Table of Poisson's ratio and minimum optical phonon frequency: crystals that contain nickel

Listed below are 10 crystals that contain nickel together with their Poisson's ratio and minimum optical phonon frequency. The values come from HSE06 calculations performed in the unnamed plane-wave code.

| crystal | structure | Poisson's ratio | min. optical phonon at Γ (cm⁻¹) |
|---|---|---|---|
| GaNi5P | P4/mmm | 0.2886 | 137.30 |
| InNiAuSn | P3m1 | 0.3553 | 98.66 |
| Sr2NiCuAs2 | P-6m2 | 0.2644 | 75.65 |
| AlNiCuIr | Pmmm | 0.3111 | 88.28 |
| NiCuPdSn | Pmmm | 0.3368 | 115.87 |
| Al2NiCu | Heusler | 0.2989 | 138.76 |
| Al2NiAg | Heusler | 0.3540 | 112.01 |
| Sr2NiCuP2 | P-6m2 | 0.2619 | 93.79 |
| Al4Ni3Ru | P4/mmm | 0.2765 | 157.83 |
| InNiCuPd | Pmmm | 0.3201 | 104.61 |

Of all entries, Al4Ni3Ru shows the highest minimum optical phonon frequency (157.83 cm⁻¹). At the other end stands Sr2NiCuAs2, with 75.65 cm⁻¹. The Poisson's ratio and the minimum optical phonon frequency appear to be unrelated for the crystals considered here. Averaged over the 6 crystals that contain copper, the minimum optical phonon frequency is 102.83 cm⁻¹. The remaining crystals average 126.45 cm⁻¹. It should be kept in mind that these calculations do not establish whether each crystal can be made. Some of the crystals exist only on paper.